For 6 crystals that contain copper, the minimum direct gaps given below were obtained from HSE03 calculations carried out in VASP. The crystal structures used here had previously been relaxed with PBE+D3(BJ). The mean atomic mass listed in the table is obtained from the formula and does not depend on the calculations.

| crystal | mean atomic mass (u) | minimum direct gap (eV) |
|---|---|---|
| CuAuBr2 (P-4m2) | 105.08 | 1.20 |
| AlCuI3Br (Cm) | 91.86 | 1.76 |
| CuAgBr2 (P-4m2) | 82.81 | 1.95 |
| LiCuBr2 (P-4m2) | 57.57 | 3.27 |
| Na2CuBr2Cl (P3m1) | 50.80 | 3.16 |
| Li2CuBr2Cl (P3m1) | 45.45 | 3.82 |

Among these crystals, Li2CuBr2Cl has the largest minimum direct gap (3.82 eV) and CuAuBr2 the smallest minimum direct gap (1.20 eV). A larger minimum direct gap is, for most entries, accompanied by a lower mean atomic mass. One exception concerns LiCuBr2 and Na2CuBr2Cl. The minimum direct gap is larger for LiCuBr2 (3.27 eV) than for Na2CuBr2Cl (3.16 eV), whereas the mean atomic mass is higher for LiCuBr2 (57.57 u) than for Na2CuBr2Cl (50.80 u).